# A table of distance to the site's neighbours and change in volume per atom for cadmium-doped crystals that contain phosphorus

For 10 cadmium-doped crystals that contain phosphorus, the distance to the site's neighbours and change in volume per atom were calculated with MACE-MPA-0 using MACE 0.3.16, and the results are given below.

```
crystal     crystal structure                      defect  mean distance to neighbours (Å)  change in volume (%)
Al3AsP2                  C222  Cd-doped, cell of 24 atoms                             2.58                   2.6
BaGaCuP2                I-4m2  Cd-doped, cell of 25 atoms                             2.63                   2.2
GaP               zinc blende  Cd-doped, cell of 32 atoms                             2.55                   1.7
Al3Ga2P4N                  Cm  Cd-doped, cell of 30 atoms                             2.52                   1.5
GaBP2                   P-4m2  Cd-doped, cell of 32 atoms                             2.46                   1.4
AlGa2In3P6               P3m1  Cd-doped, cell of 36 atoms                             2.60                   1.3
Al6Sb3AsP2               Pmm2  Cd-doped, cell of 48 atoms                             2.78                   0.7
InP                 rock salt  Cd-doped, cell of 32 atoms                             2.79                  −0.2
AlTlAsP                   R3m  Cd-doped, cell of 32 atoms                             2.57                  −0.4
Na4TiP2O9                Cmme  Cd-doped, cell of 32 atoms                             2.34                  −0.5
```

The largest distance to the site's neighbours belongs to Cd-doped InP, at 2.79 Å, while Cd-doped Na4TiP2O9 has the smallest, at 2.34 Å. Comparing the change in volume per atom with the distance to the site's neighbours across the table reveals no clear pattern.